**Elastic constant C44 and minimum optical phonon frequency of crystals of four elements**

The table below lists the elastic constant C44 and minimum optical phonon frequency of 19 crystals of four elements, all calculated with PBE in VASP 6.6.1.

| crystal | structure | C44 (GPa) | min. optical phonon at Γ (cm⁻¹) |
|---|---|---|---|
| Hg4Te2SeS | P3m1 | 10.9 | 14.95 |
| BaNaGaF6 | P312 | 29.4 | 55.03 |
| Mg4Al6SO12 | I-43m | 51.8 | 153.33 |
| NaLiBi2O6 | R3 | 68.5 | 146.44 |
| AlGaInP3 | P3m1 | 36.1 | 59.74 |
| MgZnAl4O8 | F-43m | 139.2 | 197.83 |
| Ba2ZnHgO4 | P4/mmm | 11.6 | 49.29 |
| ZnHgSiSe4 | I-4 | 24.4 | 44.47 |
| ZrHfNi2Sn2 | R3m | 78.7 | 109.47 |
| TiAl5CoW | P4/mmm | 93.4 | 70.70 |
| Nb2MoCN2 | P-6m2 | 185.3 | 155.32 |
| TiAl5CoMo | P4/mmm | 90.1 | 74.47 |
| Al2GaSbAs2 | P3m1 | 30.6 | 48.27 |
| TaNbCN | P3m1 | 116.0 | 141.49 |
| ZnHgTeS | P-4m2 | 12.0 | 13.42 |
| Ba2HfPbO6 | Fm-3m | 72.0 | -91.75 |
| ScGaInN3 | P-3m1 | 91.2 | 70.47 |
| YbNi2SiGe | I4mm | 50.2 | 104.59 |
| Zn2BeHg2Te5 | R3m | 15.9 | 17.51 |

Of all entries, Nb2MoCN2 has the highest elastic constant C44 at 185.3 GPa, and Hg4Te2SeS has the lowest elastic constant C44 at 10.9 GPa. In most cases, the crystals with a higher minimum optical phonon frequency also show a higher elastic constant C44.

Exceptions exist. Take BaNaGaF6: its minimum optical phonon frequency, 55.03 cm⁻¹, is higher than that of Ba2HfPbO6, -91.75 cm⁻¹. Yet its elastic constant C44, 29.4 GPa, is lower than that of Ba2HfPbO6, 72.0 GPa. A further exception is Mg4Al6SO12 compared with TiAl5CoW. Its minimum optical phonon frequency is higher, 153.33 cm⁻¹ against 70.70 cm⁻¹, but its elastic constant C44 of 51.8 GPa is lower than the 93.4 GPa of TiAl5CoW. On average, the elastic constant C44 is 130.8 GPa for the 3 crystals that contain nitrogen, and 50.9 GPa for the others. The table lists phonon frequencies. Those with a minus sign are imaginary, so a structure that has one is not stable in this form.